### Screening crystals with the cubic Laves structure by Young's modulus, Drude plasma energy and lattice parameter a

The Young's modulus, Drude plasma energy and lattice parameter a shown below for 7 crystals with the cubic Laves structure were calculated with PBEsol, with every run done in VASP 6.6.1.

<table>
<tr><th>crystal</th><th>Young's modulus (GPa)</th><th>Drude plasma energy (eV)</th><th>a (Å)</th></tr>
<tr><td>SrAl2</td><td>95.09</td><td>5.2</td><td>8.20</td></tr>
<tr><td>LaAl2</td><td>119.03</td><td>3.7</td><td>8.06</td></tr>
<tr><td>YAl2</td><td>152.58</td><td>3.5</td><td>7.81</td></tr>
<tr><td>SrIr2</td><td>157.94</td><td>3.4</td><td>7.65</td></tr>
<tr><td>ScAl2</td><td>174.60</td><td>4.0</td><td>7.53</td></tr>
<tr><td>LaIr2</td><td>194.64</td><td>2.5</td><td>7.64</td></tr>
<tr><td>YPt2</td><td>227.09</td><td>3.7</td><td>7.59</td></tr>
</table>

Of all the crystals in the table, YPt2 has the highest Young's modulus (227.09 GPa) and SrAl2 has the lowest Young's modulus (95.09 GPa). Crystals with a larger lattice parameter a tend to have a lower Young's modulus, though not without exceptions. The rule does not hold for every pair. Although LaIr2 has the larger lattice parameter a (7.64 Å, compared with 7.53 Å for ScAl2), its Young's modulus of 194.64 GPa is higher than the 174.60 GPa of ScAl2. Replacing one element by the member below it in the same group lowers the Young's modulus at every step: ScAl2 174.60 GPa, YAl2 152.58 GPa, LaAl2 119.03 GPa. If we split the table into crystals that contain aluminium and those that do not, the 4 in the first group have a mean Young's modulus of 135.32 GPa and the rest a mean of 193.22 GPa.